### Computed effective electron mass, static permittivity, elastic constant C11 and electronic permittivity of selected crystals of space group R-3

The table below lists the effective electron mass, static permittivity, elastic constant C11 and electronic permittivity of 16 crystals of space group R-3. All values were calculated with PBE in VASP 6.6.1.

```
crystal    electron mass (mₑ)  static relative permittivity  C11 (GPa)  electronic relative permittivity
Cs2SnH6O6                0.44                          6.98      29.39                             2.748
ZnSnCl6                  0.53                         23.71      36.16                             4.299
SnPbBi2O6                0.63                         55.28     117.36                             5.811
KBiO3                    0.48                          9.94     118.16                             4.173
KSbO3                    0.45                          7.68     162.35                             3.215
Li2MgC2O6                1.58                          8.22     168.36                             2.602
Li2NbBiO6                0.75                         45.16     217.21                             6.966
LiTaO3                   2.94                         22.72     219.54                             4.124
La2AlBiO6                0.87                         36.88     230.74                             5.309
ZnSnO3                   0.17                         15.92     264.51                             4.871
Sc2AlBiO6                1.67                         25.66     298.93                             4.946
Y2ScAlO6                 0.87                         25.92     315.50                             4.445
ZnGeO3                   0.21                         16.62     324.13                             4.494
ScAlO3                   2.67                         16.48     350.61                             4.153
MgSiO3                   0.39                          9.99     420.29                             3.152
Al2O3                    0.38                          9.82     441.36                             3.151
```

Knowing the elastic constant C11 of a crystal in this table tells you little about its effective electron mass. The elastic constant C11 is highest for Al2O3 (441.36 GPa) and lowest for Cs2SnH6O6 (29.39 GPa).